## Crystals that contain zinc: effective hole mass and shear modulus

Here we compare 7 crystals that contain zinc. For each, the table gives the effective hole mass and shear modulus. These were calculated with HSE06, using the unnamed code.

```
crystal,structure,hole mass (mₑ),shear modulus (GPa)
ZnGa2CdCu2S6,P1,0.5,31.5
Zn3SiGe2P6,C2,0.3,54.9
ZnAlGaSiAs4,I-4,0.2,46.5
ZrZnN2,P3m1,0.5,91.9
ZnSiP2,P-4m2,0.3,57.3
ZnGa2SiAs4,I-42m,0.2,47.4
ZnTe,R3m,0.3,24.0
```

The range of the shear modulus runs from 24.0 GPa for ZnTe to 91.9 GPa for ZrZnN2. There is no clear tendency linking the shear modulus to the effective hole mass here.